The table below covers 10 crystals of space group Pm. The band gaps in it were calculated with HSE06, using the unnamed code. The structures weren't relaxed again. They had been relaxed with PBEsol before. You get the mean atomic mass straight from the formula, so it isn't a calculated result. Some of these crystals exist only on paper, and calculations like these cannot tell us which of them can be made.

| crystal | mean atomic mass (u) | band gap (eV) |
|---|---|---|
| Ta3Al3N8 | 53 | 2.414 |
| AlGaAsP | 51 | 2.047 |
| Au2SeC2SN2 | 70 | 2.842 |
| ZrWO5 | 51 | 1.984 |
| Zr3Nb2Cr3N8 | 45 | 0.000 |
| Ta3VO10 | 54 | 2.910 |
| V3Al3N8 | 25 | 1.116 |
| TaNbO5 | 51 | 3.152 |
| Nb3Al3N8 | 34 | 1.940 |
| Y2Au2SO3 | 81 | 3.111 |

If you sort by band gap, you'll see that the mean atomic mass mostly goes up along with it, so a larger band gap tends to come with a higher mean atomic mass. Not every crystal fits, though. TaNbO5 has a band gap of 3.152 eV against 2.842 eV for Au2SeC2SN2, but its mean atomic mass, at 51 u, is lower than the 70 u of Au2SeC2SN2.

Among these crystals, TaNbO5 has the largest band gap, 3.152 eV, while Zr3Nb2Cr3N8 has the smallest, 0.000 eV. For TaNbO5 and Y2Au2SO3 the band gap hardly differs (3.152 eV and 3.111 eV), while the mean atomic mass clearly does (51 u and 81 u). Now follow one series down a group of the periodic table: V3Al3N8 1.116 eV, Nb3Al3N8 1.940 eV, Ta3Al3N8 2.414 eV. The band gap goes up at each step.